Using PySCF with PBEsol, I calculated the electron affinity and band gap of 14 single layers that contain sulfur, as listed below. I used structures that had been relaxed beforehand with PBE.

\begin{tabular}{lrr}
\hline
crystal & electron affinity (eV) & band gap (eV) \\
\hline
Si2Se3S & 3.2 & 2.69 \\
Mo3Se2S4 & 4.1 & 1.60 \\
SiS2 & 3.1 & 3.28 \\
In4Te2SeS & 4.5 & 1.16 \\
Hf3SeS5 & 5.2 & 1.04 \\
Ga4Te2SeS & 4.3 & 1.22 \\
Ga2In2Te2SeS & 4.4 & 1.14 \\
Si4SeS7 & 3.2 & 3.03 \\
GeS2 & 4.1 & 1.31 \\
SiSeS & 3.2 & 2.84 \\
TiSnS4 & 6.7 & 0.00 \\
MoS2 & 4.3 & 1.66 \\
GaIn3Te2SeS & 4.5 & 1.17 \\
WMoS4 & 4.2 & 1.71 \\
\hline
\end{tabular}

Crystals with a larger band gap mostly had a smaller electron affinity. MoS2 and GeS2 did not fit this. The band gap of MoS2 was larger (1.66 eV against 1.31 eV), but its electron affinity was larger, 4.3 eV against 4.1 eV.